## Crystals that contain tin compared by minimum direct gaps

For 8 crystals that contain tin, we calculated the minimum direct gaps with WC, using GPAW 26.7.0. The results are collected in the table that follows. These calculations start from structures that had already been relaxed, using PBEsol rather than the method applied here. Unlike the other columns, the mean atomic mass requires no calculation of the crystal. The formula alone fixes it.

| crystal | structure | minimum direct gap (eV) | mean atomic mass (u) |
|---|---|---|---|
| GeSnO4 | Pmn2_1 | 0.960 | 43 |
| SiGeSn2O8 | Cmm2 | 1.431 | 39 |
| SnO2 | Fddd | 2.041 | 50 |
| Si2GeSnO8 | Cmm2 | 2.173 | 31 |
| WSnO5 | I4mm | 2.222 | 55 |
| TiSnPb2O6 | I4/m | 2.245 | 68 |
| Sr2SnS4 | Ama2 | 2.452 | 60 |
| HfSnPb2O6 | P4mm | 2.570 | 81 |

The minimum direct gap ranges from 0.960 eV for GeSnO4 up to 2.570 eV for HfSnPb2O6. The minimum direct gap and the mean atomic mass are broadly linked, in that crystals with a larger minimum direct gap mostly show a higher mean atomic mass. The tendency does not hold everywhere. Compared with GeSnO4, Si2GeSnO8 has a larger minimum direct gap (2.173 eV against 0.960 eV) but a lower mean atomic mass (31 u against 43 u). On average, the minimum direct gap is 1.521 eV for the 3 crystals that contain germanium and 2.306 eV for the remaining ones.